**Calculated density, mean nearest-neighbour distance and formation energy for crystals of space group P3m1**

Using r2SCAN in VASP 6.6.1, we calculated the density, mean nearest-neighbour distance and formation energy of 8 crystals of space group P3m1, which the table below summarizes.

| crystal | density (g/cm³) | mean nearest-neighbour distance (Å) | formation energy (eV/atom) |
|---|---|---|---|
| PbC5 | 7.60 | 1.688 | 1.3697 |
| AlWAsC | 7.71 | 2.127 | 0.2668 |
| Zr2Ge3Pb4C3 | 7.67 | 2.514 | 0.5762 |
| Hg4Se3S | 7.72 | 2.639 | -0.2200 |
| Ta2CN | 11.91 | 2.040 | -0.4960 |
| Si4Ge3Sn2C3 | 4.74 | 2.140 | 0.4123 |
| ZrHfSiN3 | 9.00 | 2.078 | -1.1801 |
| Hg2TeSe | 7.73 | 2.726 | -0.1963 |

A higher formation energy is, in most cases, accompanied by a lower density. PbC5 departs from this trend. Its formation energy is higher than that of Si4Ge3Sn2C3 (1.3697 eV/atom against 0.4123 eV/atom), yet its density is higher (7.60 g/cm³ against 4.74 g/cm³). The formation energy is highest for PbC5 (1.3697 eV/atom) and lowest for ZrHfSiN3 (-1.1801 eV/atom).